**Volume per atom, elastic constant C11 and shear modulus of crystals of two elements**

I ran 10 crystals of two elements through GPAW at the r2SCAN+D3(BJ) level. The table gives their volume per atom, elastic constant C11 and shear modulus.

| crystal | structure | volume per atom (Å³) | C11 (GPa) | shear modulus (GPa) |
|---|---|---|---|---|
| CdSe | zinc blende | 28.28 | 65 | 14.81 |
| AuI | P4_2/ncm | 32.52 | 28 | 7.38 |
| SnSe2 | CdI2 type | 26.27 | 112 | 20.10 |
| SnBr4 | P-43m | 36.30 | 10 | 4.11 |
| PI3 | P6_3 | 40.46 | 17 | 5.43 |
| LiIn | CsCl type | 18.57 | 50 | 23.99 |
| RbCl | rock salt | 35.12 | 46 | 8.75 |
| CsI | CsCl type | 47.65 | 26 | 8.42 |
| Li3As | Fm-3m | 13.85 | 67 | 38.75 |
| SrB6 | Pm-3m | 10.40 | 442 | 122.24 |

If you sort by volume per atom, the shear modulus mostly drops as you go. A larger volume per atom tends to mean a lower shear modulus. Compare CsI with SnBr4. CsI has a larger volume per atom (47.65 Å³ against 36.30 Å³). Its shear modulus, though, is higher: 8.42 GPa against 4.11 GPa. The mean volume per atom is 40.21 Å³ for the 3 crystals that contain iodine. For all others it is 24.11 Å³. The largest volume per atom in the table belongs to CsI (47.65 Å³). The smallest belongs to SrB6 (10.40 Å³).